**Density of states near the Fermi level and maximum atomic spin moment of crystals of the Cu3Au type**

The density of states near the Fermi level and maximum atomic spin moment of 12 crystals of the Cu3Au type were calculated with PBE in FLEUR MaX-R8.1, and the results are collected in the following table. The calculations were performed on structures relaxed beforehand with PBEsol. The mean atomic mass listed in the table is obtained from the formula and does not depend on the calculations.

| crystal | mean atomic mass (u) | DOS within 0.2 eV of the Fermi level (states/eV per atom) | max. spin moment of an atom (μB) |
|---|---|---|---|
| CuRu3 | 91.69 | 1.50 | 0.4 |
| TiAg3 | 92.87 | 1.38 | 1.3 |
| FePt3 | 160.27 | 1.10 | 3.2 |
| Mn3Ge | 59.36 | 1.08 | 1.7 |
| FeCo3 | 58.16 | 1.05 | 2.6 |
| CoCu3 | 62.39 | 1.00 | 1.3 |
| Co3Au | 93.44 | 1.00 | 1.7 |
| AlNi3 | 50.77 | 0.87 | 0.2 |
| Co3W | 90.16 | 0.75 | 0.2 |
| Al3Mo | 44.22 | 0.75 | 0.7 |
| FeNi3 | 57.98 | 0.74 | 2.9 |
| Fe3Ge | 60.04 | 0.71 | 2.1 |

A comparison of the mean atomic mass and maximum atomic spin moment columns reveals no consistent trend. The mean maximum atomic spin moment is 2.7 μB for the 4 crystals that contain iron and 0.9 μB for all other crystals in the table.